For 17 crystals that contain oxygen, formation energy, band gap and volume per atom were computed with VASP at the LAK level and are collected below.

```
crystal               structure  formation energy (eV/atom)  band gap (eV)  volume per atom (Å³)
Cd3SeO2                   P-3m1                     −0.9954           0.00                 16.92
Pb2TeO5                    C2/m                     −1.3390           2.07                 18.01
AgSbO3                      R-3                     −1.3444           0.86                 14.22
Zn3CdO4                   P-4m2                     −1.6652           0.80                 13.40
BaPbO3         cubic perovskite                     −1.9692           0.00                 16.48
BaPbO3                     Imma                     −1.9955           0.36                 16.37
ZrSnPb2O6                  I4mm                     −2.2808           3.00                 14.55
CaZnO2                     R-3m                     −2.4023           3.41                 11.97
Ti2SiPbO6                  P4mm                     −2.5267           0.43                 14.08
Hf2TiSnPb4O12              I4mm                     −2.5851           3.04                 13.99
HfGeO3                      R3m                     −2.7837           4.09                 14.24
Ba2TaGaO6                 Fm-3m                     −3.0803           4.55                 13.50
La2YAlO6                 P4/mmm                     −3.4420           2.41                 13.73
CaLa2SiO6                   R-3                     −3.4565           4.86                 12.69
NaLaZr2O6                P4/mmm                     −3.5132           3.81                 14.24
NaLaHf2O6                P4/mmm                     −3.6340           4.35                 13.78
HfO2                     Pca2_1                     −3.9276           5.11                 11.26
```

A higher formation energy mostly goes with a smaller band gap, though not in every case. An exception is Pb2TeO5, whose formation energy of −1.3390 eV/atom exceeds that of BaPbO3 (Imma) (−1.9955 eV/atom), yet whose band gap (2.07 eV) is larger than that of BaPbO3 (Imma) (0.36 eV).

Among the 4 crystals that contain lanthanum, the mean formation energy is −3.5114 eV/atom. For all others it is −2.2227 eV/atom. Despite similar formation energies, −3.4420 eV/atom for La2YAlO6 and −3.4565 eV/atom for CaLa2SiO6, their band gaps differ clearly: 2.41 eV against 4.86 eV. The highest formation energy in the table belongs to Cd3SeO2 (−0.9954 eV/atom), the lowest to HfO2 (−3.9276 eV/atom).